**Crystals of three elements: computed mean nearest-neighbour distance and density**

Calculations with PET-OMat-S, carried out in UPET 0.3.1, give the mean nearest-neighbour distance and density of the 7 crystals of three elements listed below. As for the mean atomic mass, it follows from the formula rather than from the calculations.

| crystal | structure | mean nearest-neighbour distance (Å) | density (g/cm³) | mean atomic mass (u) |
|---|---|---|---|---|
| FePtB2 | Amm2 | 2.01 | 11.97 | 68 |
| Sc3InN4 | I4/mmm | 2.25 | 5.32 | 38 |
| NaInTe2 | I4/mcm | 3.04 | 5.05 | 98 |
| LaGdNi4 | F-43m | 2.71 | 9.18 | 88 |
| B2CS | R3m | 1.69 | 3.00 | 16 |
| Mg2CdO3 | P6_3mc | 2.02 | 4.20 | 35 |
| LaGaNi4 | P-6m2 | 2.53 | 8.20 | 74 |

- A tendency can be seen for the mean atomic mass to be higher in crystals whose mean nearest-neighbour distance is larger.
- Compared with FePtB2, Sc3InN4 has the larger mean nearest-neighbour distance (2.25 Å against 2.01 Å). Even so, its mean atomic mass is lower: 38 u against 68 u.
- The mean nearest-neighbour distance spans from 1.69 Å for B2CS up to 3.04 Å for NaInTe2.